Crystals that contain yttrium: minimum direct gaps

We ran revPBE calculations in SIESTA for 7 crystals that contain yttrium, and the table gives their minimum direct gaps. These calculations start from structures that had already been relaxed with PBEsol. Unlike the other columns, the mean atomic mass comes from the formula and was not calculated.

| crystal | minimum direct gap (eV) | mean atomic mass (u) |
|---|---|---|
| YTaO4 (P2/c) | 4.4 | 55.6 |
| YScInN3 (P3m1) | 2.1 | 48.5 |
| LaYSc2O6 (P4/mmm) | 2.6 | 41.4 |
| YScGaN3 (P3m1) | 1.8 | 40.9 |
| Y2Sc2GaN5 (Cm) | 1.2 | 40.7 |
| La2YScBe4O10 (P1) | 4.3 | 33.8 |
| YAlO3 (I4/mcm) | 3.8 | 32.8 |

- For these crystals, the mean atomic mass and the minimum direct gap show no evident connection.
- LaYSc2O6 and Y2Sc2GaN5 have nearly the same mean atomic mass (41.4 u and 40.7 u) but clearly different minimum direct gaps: 2.6 eV and 1.2 eV.
- Of all entries, YTaO4 has the largest minimum direct gap (4.4 eV) and Y2Sc2GaN5 the smallest minimum direct gap (1.2 eV).
- The 4 crystals that contain oxygen have a mean minimum direct gap of 3.8 eV. The others average 1.7 eV.